# Calculated densities of states near the Fermi level for crystals that contain cobalt

The numbers in this table are calculated, not measured: densities of states near the Fermi level for 10 crystals that contain cobalt, from PBEsol runs in Quantum ESPRESSO 7.5. For the mean atomic mass, the formula is all we need, so it isn't a result of the calculations.

```
crystal             DOS within 0.2 eV of the Fermi level (states/eV per atom)  mean atomic mass (u)
CaCoO2 (P4/mmm)                                                         0.703                  32.8
Fe4CoO5 (I4/mmm)                                                        0.656                  36.2
CoCuSi2 (Pmn2_1)                                                        0.350                  44.7
Ti2AlCo (P4/mmm)                                                        1.210                  45.4
TiCo2PbO6 (R3)                                                          0.748                  46.9
ZrCoSi2 (Pmn2_1)                                                        0.443                  51.6
LaCo2B2 (I4/mmm)                                                        0.425                  55.7
Mn2CoNi (P2/m)                                                          1.597                  56.9
InCo2Sb (C2/m)                                                          0.726                  88.6
Fe2CoNi2Pt3 (Pmm2)                                                      0.679                 109.2
```

The density of states near the Fermi level runs from 0.350 states/eV per atom for CoCuSi2 up to 1.597 states/eV per atom for Mn2CoNi. Sorting by density of states near the Fermi level leaves the mean atomic mass column without any clear trend.